Mean nearest-neighbour distance and density for a set of crystals of space group Imm2 that contain nitrogen

Collected here are the mean nearest-neighbour distance and density of 10 crystals of space group Imm2 that contain nitrogen, as obtained from PET-OMat-S+D3(BJ) calculations in UPET. No calculation is needed for the mean atomic mass, which is given by the formula.

```json
[
  {"crystal": "AlB7N8", "mean nearest-neighbour distance (Å)": 1.4767, "mean atomic mass (u)": 13.4, "density (g/cm³)": 2.4},
  {"crystal": "B4PN3", "mean nearest-neighbour distance (Å)": 1.5126, "mean atomic mass (u)": 14.5, "density (g/cm³)": 2.3},
  {"crystal": "P3N5", "mean nearest-neighbour distance (Å)": 1.6683, "mean atomic mass (u)": 20.4, "density (g/cm³)": 3.7},
  {"crystal": "AlB3P2N2", "mean nearest-neighbour distance (Å)": 1.7018, "mean atomic mass (u)": 18.7, "density (g/cm³)": 2.2},
  {"crystal": "Al2B3PN4", "mean nearest-neighbour distance (Å)": 1.7405, "mean atomic mass (u)": 17.3, "density (g/cm³)": 3.3},
  {"crystal": "Ga2B3PN4", "mean nearest-neighbour distance (Å)": 1.7606, "mean atomic mass (u)": 25.9, "density (g/cm³)": 4.8},
  {"crystal": "In2B3PN4", "mean nearest-neighbour distance (Å)": 1.8333, "mean atomic mass (u)": 34.9, "density (g/cm³)": 5.6},
  {"crystal": "Si3Ge3N8", "mean nearest-neighbour distance (Å)": 1.8547, "mean atomic mass (u)": 29.6, "density (g/cm³)": 5.4},
  {"crystal": "Hf3Ge3N8", "mean nearest-neighbour distance (Å)": 1.9710, "mean atomic mass (u)": 61.8, "density (g/cm³)": 8.6},
  {"crystal": "Al2InP2N", "mean nearest-neighbour distance (Å)": 2.0954, "mean atomic mass (u)": 40.8, "density (g/cm³)": 3.7}
]
```

Where the mean nearest-neighbour distance is larger, the mean atomic mass is mostly higher too. Compared with P3N5, Al2B3PN4 has the larger mean nearest-neighbour distance (1.7405 Å against 1.6683 Å). Even so, its mean atomic mass is lower: 17.3 u against 20.4 u. Each step of the series Al2B3PN4 1.7405 Å, Ga2B3PN4 1.7606 Å, In2B3PN4 1.8333 Å, in which one element is exchanged for the next heavier member of its group, brings a rise in mean nearest-neighbour distance.